Electron affinity, layer spacing and band gap for sheets that contain chlorine

For each of 6 sheets that contain chlorine, the file records the electron affinity, layer spacing and band gap as calculated with vdW-DF-cx using SIESTA.

| crystal | form | electron affinity (eV) | layer spacing (Å) | band gap (eV) |
|---|---|---|---|---|
| ZrNCl | 2 layers | 4.880 | 9.26 | 1.75 |
| YCl3 | 2 layers | 3.513 | 6.03 | 4.72 |
| CrCl3 | 2 layers | 4.761 | 5.71 | 1.67 |
| AlCl3 | 2 layers | 2.567 | 5.85 | 5.16 |
| ZnCl2 | 5 layers | 3.754 | 5.38 | 3.94 |
| CdCl2 | 2 layers | 3.993 | 5.84 | 3.92 |

Across these entries, band gap does not follow layer spacing in any obvious way. ZrNCl has the largest layer spacing of all entries, at 9.26 Å. At the other end is ZnCl2, with 5.38 Å.